The 8 crystals that contain vanadium in the table are listed with their maximum atomic spin moment, volume per atom and density. These were obtained from calculations with vdW-DF in SIESTA.

| crystal | structure | max. spin moment of an atom (μB) | volume per atom (Å³) | density (g/cm³) |
|---|---|---|---|---|
| V2Mn2O7 | C2/m | 4.4 | 13.165 | 3.7 |
| ZrHf2VO8 | Cmmm | 1.0 | 12.455 | 7.0 |
| TiVO4 | Imm2 | 1.0 | 11.743 | 3.8 |
| VWO5 | Cc | 0.9 | 11.604 | 6.4 |
| LiV2O4 | P2/m | 1.5 | 10.753 | 3.8 |
| TiVO4 | Pmn2_1 | 1.0 | 10.688 | 4.2 |
| Li2VMn3O8 | C2/m | 3.3 | 10.576 | 4.0 |
| LiV2O4 | spinel | 1.4 | 10.569 | 3.9 |

A larger maximum atomic spin moment generally goes with a lower density. Compare Li2VMn3O8 with TiVO4 (Imm2): the maximum atomic spin moment is 3.3 μB and 1.0 μB, so Li2VMn3O8 has the larger maximum atomic spin moment. The density of Li2VMn3O8 (4.0 g/cm³) is nevertheless higher than that of TiVO4 (Imm2) (3.8 g/cm³). In the table, V2Mn2O7 has the largest maximum atomic spin moment, at 4.4 μB, and VWO5 has the smallest maximum atomic spin moment, at 0.9 μB.